Worked example: mean nearest-neighbour distance and surface energy of films that contain molybdenum

For this exercise we take 11 films that contain molybdenum and tabulate their mean nearest-neighbour distance and surface energy, values that were calculated with PBEsol using GPAW.

| crystal | crystal structure | film | mean nearest-neighbour distance (Å) | surface energy (J/m²) |
|---|---|---|---|---|
| HfNb2MoC4(010) | C2/m | 4.7 Å | 2.1271 | 3.37 |
| NbMo5(010) | Cmmm | 8.9 Å | 2.6616 | 3.00 |
| InMo3Te3(0001) | P6_3/m | 9.1 Å | 2.7437 | 0.95 |
| MoSi2C3(010) | Imm2 | 19.2 Å | 1.8742 | 1.72 |
| HfMoSi(001) | Pnma | 4.1 Å | 2.5781 | 2.69 |
| WMo(010) | Cmmm | 6.7 Å | 2.6593 | 3.43 |
| MoP(10-10) | NiAs type | 11.1 Å | 2.3890 | 1.70 |
| W2MoSi6(100) | C2/m | 5.9 Å | 2.4274 | 2.74 |
| NaMo3Se3(0001) | P6_3/m | 11.2 Å | 2.6353 | 1.08 |
| MoSi3C4(11-20) | P3m1 | 4.6 Å | 1.8386 | 2.52 |
| IrMo(11-20) | WC type | 5.5 Å | 2.5886 | 3.35 |

If we compare the mean nearest-neighbour distance with the surface energy, no clear pattern emerges from these crystals. Of all the crystals in the table, InMo3Te3(0001) has the largest mean nearest-neighbour distance, 2.7437 Å, and MoSi3C4(11-20) the smallest, 1.8386 Å.